Table of net spin moment per atom, density and volume per atom for crystals that contain manganese

LDA calculations in CP2K 2026.2 supply the net spin moment per atom, density and volume per atom for the 11 crystals that contain manganese of this table.

| crystal | structure | net moment per atom (μB) | density (g/cm³) | volume per atom (Å³) |
|---|---|---|---|---|
| MnZnS2 | R3m | 1.24 | 3.932 | 19.5 |
| MnCdS2 | R3m | 1.25 | 4.316 | 22.3 |
| Mn2As2O7 | C2/m | 0.91 | 4.652 | 12.1 |
| MgMn3Te4 | P-4m2 | 0.00 | 4.908 | 29.6 |
| MnI2 | C2/m | 0.00 | 5.532 | 30.9 |
| MnZnTe2 | Cm | 0.00 | 5.564 | 28.0 |
| ZrMn2SnO6 | R3 | 0.00 | 6.054 | 11.4 |
| CaMnPb | P4/nmm | 1.34 | 6.999 | 23.9 |
| MnAs | NiAs type | 1.29 | 7.404 | 14.6 |
| Mn2SbAs | P-6m2 | 1.41 | 7.641 | 16.7 |
| MnGaFeAs | P2_1 | 0.77 | 8.632 | 12.3 |

The density does not follow the net spin moment per atom in any clear way here. The 4 crystals that contain arsenic have a mean net spin moment per atom of 1.09 μB. The others average 0.55 μB.